## Crystals that contain selenium: computed mean nearest-neighbour distance and density

The table below lists mean nearest-neighbour distance and density for 14 crystals that contain selenium, all calculated with SevenNet-l3i5 in SevenNet 0.13.0.

\begin{tabular}{lrrr}
\hline
crystal & structure & mean nearest-neighbour distance (Å) & density (g/cm³) \\
\hline
YSe & zinc blende & 2.787 & 4.2 \\
Sc2MnSe4 & spinel & 2.585 & 4.4 \\
Zn3Se2S & Imm2 & 2.403 & 4.8 \\
Sr2TiNbSe6 & P4/mmm & 2.706 & 5.0 \\
InAgSe2 & I-42d & 2.654 & 5.4 \\
Zn7HgSe8 & Pm & 2.500 & 5.5 \\
Ga2In2Te3Se & Fmm2 & 2.770 & 5.6 \\
Mn2HgTe2Se & P3m1 & 2.671 & 5.7 \\
Ni3Cu3Se5S & P3m1 & 2.331 & 5.9 \\
WSeO6 & R-3 & 1.824 & 6.5 \\
Cd2Hg3Te3Se2 & Cm & 2.764 & 6.6 \\
ThSbSe & P4/nmm & 3.058 & 8.9 \\
Bi4TeSeO4 & Cmmm & 2.559 & 9.2 \\
OsSe2 & Pnnm & 2.466 & 10.3 \\
\hline
\end{tabular}

Knowing the mean nearest-neighbour distance of a crystal here tells you little about its density. The density is highest for OsSe2, at 10.3 g/cm³, and lowest for YSe, at 4.2 g/cm³. Look at Sc2MnSe4 and Bi4TeSeO4: with mean nearest-neighbour distance at 2.585 Å and 2.559 Å they are close, yet the density is 4.4 g/cm³ for one and 9.2 g/cm³ for the other.